Calculated maximum atomic spin moment and transverse speed of sound of crystals of two elements

The table lists the maximum atomic spin moment and transverse speed of sound of 8 crystals of two elements, calculated with r2SCAN in VASP 6.6.1.

| crystal | structure | max. spin moment of an atom (μB) | transverse speed of sound (km/s) |
|---|---|---|---|
| MnSe | zinc blende | 4.492 | 1.83 |
| MnAl2 | fluorite | 3.436 | 2.78 |
| FeO | I4/mmm | 3.649 | 3.39 |
| CrB2 | P6/mmm | 2.175 | 6.16 |
| TiN | WC type | 0.618 | 5.72 |
| MnPt | P4/mmm | 4.091 | 2.43 |
| EuO | rock salt | 6.530 | 2.69 |
| CoF2 | rutile | 2.742 | 2.80 |

The table shows a broad inverse relation between maximum atomic spin moment and transverse speed of sound: a larger maximum atomic spin moment usually accompanies a lower transverse speed of sound. Counter to this, FeO combines a larger maximum atomic spin moment than MnAl2 (3.649 μB against 3.436 μB) with a higher transverse speed of sound (3.39 km/s against 2.78 km/s). Within the table, the 3 crystals that contain manganese show a mean transverse speed of sound of 2.35 km/s, compared with 4.15 km/s for those that do not.